Computed values of substitution energy and maximum gap near the Fermi level in silicon-doped crystals that contain nitrogen

The workflow computed substitution energy and maximum gap near the Fermi level for 18 silicon-doped crystals that contain nitrogen. It used r2SCAN as the method and the unnamed code as the program. The results are collected in the following table.

```
crystal,crystal structure,defect,substitution energy (eV),max. gap near the Fermi level (eV)
NaNO3,R-3c,"Si-doped, cell of 30 atoms",-3.8,3.48
AlGa2In3N6,Cm,"Si-doped, cell of 36 atoms",-0.5,1.06
Sc3Ga2InN6,Cm,"Si-doped, cell of 24 atoms",0.4,1.75
Sc2InN3,P-3m1,"Si-doped, +3% biaxial strain in the (0001) plane, cell of 24 atoms",0.8,1.15
AlGa2N3,P6_3mc,"Si-doped, cell of 36 atoms",0.9,2.60
AlBN2,Pmc2_1,"Si-doped, cell of 64 atoms",1.6,2.51
Al3InN4,P3m1,"Si-doped, cell of 32 atoms",1.9,1.50
Sc4Al2GaInN8,P2/m,"Si-doped, cell of 32 atoms",2.3,0.97
Al2GaInN4,Cm,"Si-doped, cell of 32 atoms",2.3,1.79
GaAl3N4,Pm,"Si-doped, cell of 32 atoms",3.4,4.00
Y2ScAlN4,R-3m,"Si-doped, cell of 32 atoms",3.8,0.57
Ca2NCl,R-3m,"Si-doped, cell of 28 atoms",4.3,0.98
YScInN3,I4mm,"Si-doped, cell of 30 atoms",4.3,0.27
Al3GaIn2N6,P3m1,"Si-doped, cell of 36 atoms",5.4,0.72
YSc5In2N8,R3m,"Si-doped, cell of 48 atoms",5.8,0.30
YN,P6_3/mmc,"Si-doped, cell of 48 atoms",6.0,0.63
AlGa7N8,Cm,"Si-doped, cell of 48 atoms",6.1,1.05
GaAlN2,P3m1,"Si-doped, cell of 48 atoms",6.9,0.34
```

The substitution energy ranges from −3.8 eV for Si-doped NaNO3 to 6.9 eV for Si-doped GaAlN2. In this table, a larger maximum gap near the Fermi level tends to go with a lower substitution energy. The tendency has exceptions. The tendency does not hold for every pair. For Si-doped GaAl3N4, the maximum gap near the Fermi level is larger than for Si-doped AlGa2In3N6 (4.00 eV and 1.06 eV), but the substitution energy is higher (3.4 eV and −0.5 eV).

All defects are treated as neutral. The defect energies assume that atoms are exchanged with the pure elements.